**Notes on work function and density of states near the Fermi level in films with (110) faces**

The table lists work function and density of states near the Fermi level for 15 films with (110) faces, all calculated with PBEsol in CP2K. All crystal structures had first been relaxed with r2SCAN.

```
crystal,crystal structure,film,work function (eV),DOS within 0.2 eV of the Fermi level (states/eV per atom)
Ta2CN(110),Cmc2_1,12.4 Å,3.1,0.47
ZrTi2CN2(110),I4/mmm,6.6 Å,3.2,0.29
TiTaC2(110),P4/mmm,6.6 Å,3.9,0.28
Mo6C5(110),C2/m,8.8 Å,4.2,0.46
TaC(110),zinc blende,13.6 Å,4.2,0.36
LiPd2Ge(110),Heusler,10.6 Å,4.2,0.44
Ti2TaBi(110),P4/mmm,12.3 Å,4.4,0.90
W3Mo4(110),C2/m,4.3 Å,4.4,1.13
TiAlCu2(110),Heusler,8.4 Å,4.6,0.63
V2RuMo(110),Heusler,8.5 Å,4.9,0.86
VRu(110),CsCl type,16.8 Å,4.9,1.39
Ta2Ni3(110),P4/nmm,8.9 Å,4.9,0.63
NbW4(110),I4/mmm,9.0 Å,4.9,0.70
Al3NiPtRh(110),P4mm,8.3 Å,5.0,0.48
NiRu(110),P4/mmm,9.1 Å,5.1,1.52
```

Of all entries, NiRu(110) shows the highest density of states near the Fermi level (1.52 states/eV per atom) and TiTaC2(110) the lowest (0.28 states/eV per atom). Where the density of states near the Fermi level is higher, the work function tends to be larger as well. W3Mo4(110) goes against this: its density of states near the Fermi level is higher than that of Al3NiPtRh(110) (1.13 states/eV per atom against 0.48 states/eV per atom), yet its work function of 4.4 eV is smaller than the 5.0 eV of Al3NiPtRh(110). Mean density of states near the Fermi level: 1.26 states/eV per atom for the 3 crystals that contain ruthenium, 0.56 states/eV per atom for the rest.